Table of electron affinity, band gap and ionisation energy for films with (11-20) faces that contain sulfur

This table lists the electron affinity, band gap and ionisation energy of 12 films with (11-20) faces that contain sulfur, calculated with HSE06@PBE in GPAW. Before these calculations, all structures had been relaxed with r2SCAN.

```json
[
  {"crystal": "GaInS3(11-20)", "crystal structure": "R3c", "film": "9.5 Å", "electron affinity (eV)": 5.16, "band gap (eV)": 2.008, "ionisation energy (eV)": 7.170},
  {"crystal": "ZnS(11-20)", "crystal structure": "wurtzite", "film": "7.7 Å", "electron affinity (eV)": 3.15, "band gap (eV)": 3.869, "ionisation energy (eV)": 7.022},
  {"crystal": "MgCdS2(11-20)", "crystal structure": "P3m1", "film": "12.2 Å", "electron affinity (eV)": 3.65, "band gap (eV)": 3.249, "ionisation energy (eV)": 6.903},
  {"crystal": "CdS(11-20)", "crystal structure": "wurtzite", "film": "8.3 Å", "electron affinity (eV)": 4.04, "band gap (eV)": 2.747, "ionisation energy (eV)": 6.786},
  {"crystal": "MgZnSeS(11-20)", "crystal structure": "P3m1", "film": "10.0 Å", "electron affinity (eV)": 3.18, "band gap (eV)": 3.491, "ionisation energy (eV)": 6.675},
  {"crystal": "ZnHgSeS(11-20)", "crystal structure": "P3m1", "film": "6.1 Å", "electron affinity (eV)": 3.97, "band gap (eV)": 2.550, "ionisation energy (eV)": 6.523},
  {"crystal": "MgS2(11-20)", "crystal structure": "R-3m", "film": "7.9 Å", "electron affinity (eV)": 3.63, "band gap (eV)": 2.227, "ionisation energy (eV)": 5.857},
  {"crystal": "CsLuS2(11-20)", "crystal structure": "R-3m", "film": "4.0 Å", "electron affinity (eV)": 1.77, "band gap (eV)": 3.918, "ionisation energy (eV)": 5.692},
  {"crystal": "BaS(11-20)", "crystal structure": "NiAs type", "film": "4.4 Å", "electron affinity (eV)": 1.85, "band gap (eV)": 3.470, "ionisation energy (eV)": 5.323},
  {"crystal": "NaYS2(11-20)", "crystal structure": "R-3m", "film": "5.9 Å", "electron affinity (eV)": 2.30, "band gap (eV)": 2.886, "ionisation energy (eV)": 5.189},
  {"crystal": "Pb2SeS(11-20)", "crystal structure": "R-3m", "film": "8.6 Å", "electron affinity (eV)": 3.23, "band gap (eV)": 1.798, "ionisation energy (eV)": 5.030},
  {"crystal": "CsLiS(11-20)", "crystal structure": "P6_3/mmc", "film": "8.5 Å", "electron affinity (eV)": 1.33, "band gap (eV)": 3.000, "ionisation energy (eV)": 4.329}
]
```

The highest ionisation energy in the table belongs to GaInS3(11-20), at 7.170 eV, and the lowest ionisation energy belongs to CsLiS(11-20), at 4.329 eV. In most cases, the crystals with a larger electron affinity also show a higher ionisation energy. ZnHgSeS(11-20) doesn't follow this tendency: its electron affinity is larger than that of ZnS(11-20) (3.97 eV against 3.15 eV), yet its ionisation energy is lower (6.523 eV against 7.022 eV). Pb2SeS(11-20) and CsLuS2(11-20) also go against the trend. Pb2SeS(11-20) has the larger electron affinity (3.23 eV against 1.77 eV), yet its ionisation energy is lower (5.030 eV against 5.692 eV). Compare MgZnSeS(11-20) and Pb2SeS(11-20): almost the same electron affinity, at 3.18 eV and 3.23 eV, but an ionisation energy of 6.675 eV against 5.030 eV. The mean ionisation energy is 6.740 eV across the 3 crystals that contain zinc, compared with 5.809 eV across the others.